We calculated density of states near the Fermi level and surface energy for 8 films with (001) faces that contain nickel. The method was PBEsol, and the program was VASP.

```
crystal        crystal structure    film  DOS within 0.2 eV of the Fermi level (states/eV per atom)  surface energy (J/m²)
Al4Ni3(001)                 C2/m  13.6 Å                                                        0.5                  1.616
LuNi4As2(001)           P4_2/mnm   5.6 Å                                                        1.0                  1.845
LuNi4P2(001)            P4_2/mnm   7.1 Å                                                        0.9                  2.142
Ni2Pt(001)                  Immm   7.7 Å                                                        1.7                  2.320
NiCu(001)                   C2/m  15.4 Å                                                        1.1                  2.393
Fe3Ni2(001)                 Immm  19.7 Å                                                        0.9                  2.536
Ni(001)                      fcc   3.5 Å                                                        1.7                  2.579
TaNi3(001)                  Pmmn  13.5 Å                                                        0.6                  2.873
```

No clear pattern links the density of states near the Fermi level to the surface energy in this set. The surface energy ranges from 1.616 J/m² for Al4Ni3(001) to 2.873 J/m² for TaNi3(001).